**Computed density and elastic constant C12 for crystals that contain bismuth**

Here are 8 crystals that contain bismuth, each with its density and elastic constant C12. The numbers come from calculations with PET-OMAD-S, run in UPET.

| crystal | structure | density (g/cm³) | C12 (GPa) |
|---|---|---|---|
| BiF3 | ReO3 type | 4.78 | 12.2 |
| AlGa5Bi6 | P3m1 | 7.11 | 30.4 |
| Li7BiO6 | R3 | 4.27 | 37.6 |
| AuBiS2 | P-6m2 | 7.19 | 42.0 |
| AlGaBi2 | P4/mmm | 8.61 | 52.0 |
| LiPdRhBi | F-43m | 11.03 | 130.1 |
| AuPd2Bi | Heusler | 14.51 | 134.9 |
| VBi2SbO8 | I-4 | 7.59 | 138.6 |

At the top of the density scale sits AuPd2Bi, with 14.51 g/cm³. At the bottom sits Li7BiO6, with 4.27 g/cm³. As a rule, the elastic constant C12 is higher where the density is higher. Compare LiPdRhBi with VBi2SbO8. The density is 11.03 g/cm³ for LiPdRhBi and 7.59 g/cm³ for VBi2SbO8. The elastic constant C12 is 130.1 GPa for LiPdRhBi and 138.6 GPa for VBi2SbO8. So LiPdRhBi has the higher density but the lower elastic constant C12.